Elastic constant C13, mean nearest-neighbour distance, minimum optical phonon frequency and longitudinal speed of sound of crystals of space group P3m1

I calculated the elastic constant C13, mean nearest-neighbour distance, minimum optical phonon frequency and longitudinal speed of sound of 16 crystals of space group P3m1 with SevenNet-l3i5 in SevenNet, and the table below lists the results.

| crystal | C13 (GPa) | mean nearest-neighbour distance (Å) | min. optical phonon at Γ (cm⁻¹) | longitudinal speed of sound (km/s) |
|---|---|---|---|---|
| Ga2InSbAs2 | 27.3 | 2.558 | 43 | 3.7 |
| Mg4Hg2TeSe5 | 27.8 | 2.652 | 19 | 3.5 |
| Al2Ga4As3P3 | 35.1 | 2.416 | 38 | 5.2 |
| Al3Ga3SbAs5 | 37.0 | 2.504 | 36 | 4.7 |
| ZnHgS2 | 39.3 | 2.425 | 43 | 3.7 |
| Mg4MnS5 | 41.0 | 2.446 | 27 | 6.0 |
| Al3AsP2 | 44.7 | 2.391 | 79 | 6.9 |
| CuAuSnBi | 65.8 | 2.736 | 51 | 3.0 |
| Al3CuAg | 66.4 | 2.550 | 78 | 4.6 |
| ScInO3 | 69.5 | 2.137 | 124 | 5.3 |
| MgZn2CuO4 | 92.2 | 1.984 | 60 | 5.6 |
| YGaN2 | 105.4 | 2.040 | 113 | 5.7 |
| Ti3Nb3Al2C4 | 116.1 | 2.270 | 49 | 7.3 |
| NbCrSi3C5 | 117.0 | 1.919 | 67 | 8.0 |
| Co2RhRu | 182.8 | 2.509 | 84 | 5.8 |
| ZrNbCN | 184.9 | 2.268 | 184 | 8.0 |

Where the longitudinal speed of sound is higher, the mean nearest-neighbour distance is usually smaller. The rule is not strict. I note Mg4MnS5 as an exception. Against ScInO3, it has the higher longitudinal speed of sound (6.0 km/s against 5.3 km/s), while its mean nearest-neighbour distance is larger (2.446 Å against 2.137 Å). The same kind of break shows up for Al3AsP2 and MgZn2CuO4. With 6.9 km/s, Al3AsP2 has a higher longitudinal speed of sound than MgZn2CuO4 with 5.6 km/s, but Al3AsP2 ends up with the larger mean nearest-neighbour distance, 2.391 Å versus 1.984 Å. Similar longitudinal speed of sound, different mean nearest-neighbour distance: YGaN2 has 5.7 km/s and 2.040 Å, Co2RhRu has 5.8 km/s and 2.509 Å.